Listed here are 9 films with (100) faces that contain gold and their density of states near the Fermi level and work function, each value calculated by CP2K with PBE. Structures were relaxed beforehand with PBEsol.

| crystal | crystal structure | film | DOS within 0.2 eV of the Fermi level (states/eV per atom) | work function (eV) |
|---|---|---|---|---|
| Zr2Hf2CuAu(100) | C2/m | 16.9 Å | 1.10 | 3.879 |
| CuAu(100) | Pmmn | 7.0 Å | 0.30 | 4.823 |
| Li2Au5(100) | C2/m | 14.0 Å | 0.27 | 4.611 |
| Cu2AuSn(100) | Ama2 | 6.5 Å | 0.39 | 4.574 |
| InAu3(100) | Pmmn | 9.4 Å | 0.41 | 4.903 |
| In2Ni3Au(100) | I4mm | 7.8 Å | 0.73 | 4.455 |
| K2Au3(100) | Immm | 4.8 Å | 0.37 | 3.463 |
| Al4CuAu(100) | I422 | 9.2 Å | 0.29 | 4.164 |
| InCu2Au2Sn(100) | I4mm | 6.0 Å | 0.44 | 4.598 |

Work function is largest for InAu3(100) (4.903 eV) and smallest for K2Au3(100) (3.463 eV). Here density of states near the Fermi level says little about work function. For the 3 crystals that contain indium, mean work function is 4.652 eV. For all others it is 4.252 eV.